**Ionisation energy, band gap and electron affinity of films that contain copper**

Table 1 lists the ionisation energy, band gap and electron affinity of 13 films that contain copper. I calculated all values with r2SCAN in GPAW. For the geometries, I used structures relaxed beforehand with a different method, PBEsol.

| crystal | crystal structure | film | ionisation energy (eV) | band gap (eV) | electron affinity (eV) |
|---|---|---|---|---|---|
| GaCuSe2(110) | I-42d | 9.9 Å | 5.3 | 1.33 | 4.00 |
| AlGaCu2O4(10-10) | P-3m1 | 5.0 Å | 5.0 | 1.28 | 3.69 |
| Cu2BrCl(010) | Pmc2_1 | 19.9 Å | 5.2 | 1.17 | 3.99 |
| Cu2S(001) | – | 8 Å, Cu at the surface | 4.7 | 1.15 | 3.52 |
| Cu4Au2S3(001) | – | 8 Å, Au at the surface | 4.7 | 1.14 | 3.57 |
| CuAsS(010) | Pnma | 5.6 Å | 5.1 | 1.07 | 4.01 |
| Cu4Ag2S3(001) | – | 8 Å, Ag at the surface | 3.9 | 0.85 | 3.03 |
| Li2Cu4S3(001) | – | 8 Å, Li at the surface | 3.1 | 0.72 | 2.39 |
| InCuSe2(110) | I-42d | 12.2 Å | 5.1 | 0.70 | 4.42 |
| Cu2GeS3(010) | Cc | 16.7 Å | 5.2 | 0.61 | 4.60 |
| KCu3S2(100) | C2/m | 13.2 Å | 3.4 | 0.43 | 2.96 |
| TlCuSe2(110) | I-42d | 6.2 Å | 5.1 | 0.36 | 4.72 |
| Cu2SnS3(010) | Cc | 11.4 Å | 5.1 | 0.27 | 4.80 |

I observe a general tendency for the electron affinity to be larger in crystals whose ionisation energy is higher, with some exceptions. This does not hold for GaCuSe2(110) and Cu2SnS3(010). Although GaCuSe2(110) has the higher ionisation energy (5.3 eV against 5.1 eV), its electron affinity (4.00 eV) is smaller than that of Cu2SnS3(010) (4.80 eV). A further exception is found for Cu2BrCl(010) and InCuSe2(110): Cu2BrCl(010) has the higher ionisation energy (5.2 eV against 5.1 eV), yet its electron affinity of 3.99 eV is smaller than the 4.42 eV of InCuSe2(110).